Calculated band gap and surface energy of films with (110) faces that contain chlorine

This table holds calculated values of the band gap and surface energy for 8 films with (110) faces that contain chlorine, obtained with PBE in VASP 6.6.1.

<table>
<tr><th>crystal</th><th>crystal structure</th><th>film</th><th>band gap (eV)</th><th>surface energy (J/m²)</th></tr>
<tr><td>BaCl2(110)</td><td>fluorite</td><td>7.7 Å</td><td>4.550</td><td>0.263</td></tr>
<tr><td>K2NaCl3(110)</td><td>I4/mmm</td><td>6.2 Å</td><td>4.817</td><td>0.102</td></tr>
<tr><td>Tl2WCl6(110)</td><td>Fm-3m</td><td>10.7 Å</td><td>0.000</td><td>0.056</td></tr>
<tr><td>Cs2KScCl6(110)</td><td>Fm-3m</td><td>15.7 Å</td><td>3.805</td><td>0.157</td></tr>
<tr><td>LiCl(110)</td><td>rock salt</td><td>9.1 Å</td><td>5.037</td><td>0.315</td></tr>
<tr><td>FeH4Cl2O2(110)</td><td>C2/m</td><td>5.8 Å</td><td>0.000</td><td>0.089</td></tr>
<tr><td>CsKSnCl6(110)</td><td>F-43m</td><td>7.4 Å</td><td>2.768</td><td>0.061</td></tr>
<tr><td>Cs3K2Cl5(110)</td><td>P4/mmm</td><td>8.6 Å</td><td>4.116</td><td>0.137</td></tr>
</table>

Where the band gap is larger, the surface energy is mostly higher too. Compared with Cs2KScCl6(110), K2NaCl3(110) has a larger band gap, 4.817 eV against 3.805 eV, but a surface energy that is lower, 0.102 J/m² against 0.157 J/m².